The table lists electron affinity, band gap and ionisation energy for 10 films with (110) faces, all calculated with PBE in PySCF 2.15.1. Structures were relaxed beforehand with LDA.

| crystal | crystal structure | film | electron affinity (eV) | band gap (eV) | ionisation energy (eV) |
|---|---|---|---|---|---|
| CsAg2Cl3(110) | – | 8 Å, Ag at the surface | 6.4 | 0.6 | 6.976 |
| SnS2(110) | I-42d | 5.7 Å | 4.0 | 1.8 | 5.789 |
| PbSe(110) | rock salt | 8.7 Å | 3.5 | 1.0 | 4.506 |
| AgInTe2(110) | I-42d | 6.7 Å | 4.4 | 0.8 | 5.149 |
| In5Sb3As2(110) | – | 11 Å, As at the surface | 4.0 | 0.5 | 4.494 |
| InAs(110) | zinc blende | 10.7 Å | 4.0 | 0.7 | 4.721 |
| CsTl2Cl3(110) | – | 8 Å, Tl at the surface | 3.8 | 2.3 | 6.073 |
| CsRb2Cl3(110) | – | 8 Å, Rb at the surface | 1.3 | 4.3 | 5.581 |
| CsCl(110) | – | 8 Å, Cs at the surface | 0.8 | 4.5 | 5.354 |
| InSb(110) | – | 11 Å, Sb at the surface | 3.9 | 0.6 | 4.441 |

On the whole, electron affinity and band gap move in opposite directions. Where the electron affinity is larger, the band gap is mostly smaller. An exception is AgInTe2(110) against InSb(110). Its electron affinity is larger (4.4 eV against 3.9 eV), yet its band gap is larger (0.8 eV against 0.6 eV). Those that contain chlorine, 4 in number, average a band gap of 2.9 eV. For the other crystals the mean is 0.9 eV. At the top of the range sits CsCl(110), with a band gap of 4.5 eV. In5Sb3As2(110) is at the bottom with 0.5 eV.